For each of 10 point defects in crystals that contain arsenic, the distance to the site's neighbours, maximum gap near the Fermi level and change in volume per atom were calculated with PBEsol, using GPAW 26.7.0, and are entered in the table.

```
crystal,crystal structure,defect,mean distance to neighbours (Å),max. gap near the Fermi level (eV),change in volume (%)
CdAs2,I4_122,"Na-doped, cell of 24 atoms",2.83,0.4,1.650
Al5As3P2,I-4m2,"Sn-doped, cell of 30 atoms",2.62,1.3,1.255
AlGa2As3,Imm2,"Sn-doped, +0.75% biaxial strain in the (001) plane, cell of 30 atoms",2.58,0.6,1.246
Al3Ga4As7,C2,"Ge-doped, cell of 28 atoms",2.51,0.7,1.152
K4ZnAsP,R3m,"Li-doped, cell of 28 atoms",2.36,0.8,0.755
AlGa5As6,P3m1,"Si-doped, cell of 48 atoms",2.42,0.3,0.421
AlAs,wurtzite,5.56% Ge,2.52,0.8,0.416
Al5B2As5P2,R3m,"Si-doped, cell of 42 atoms",2.35,0.4,-0.655
Al2AsP,R3m,"Zn-doped, +4.5% biaxial strain in the (0001) plane, cell of 28 atoms",2.47,1.0,-0.730
SrInAs,P3m1,11.1% Na,3.06,0.3,-1.149
```

The maximum gap near the Fermi level does not follow the change in volume per atom in any obvious way across these crystals. Averaged over the 4 crystals that contain phosphorus, the maximum gap near the Fermi level is 0.9 eV. The remaining crystals average 0.5 eV.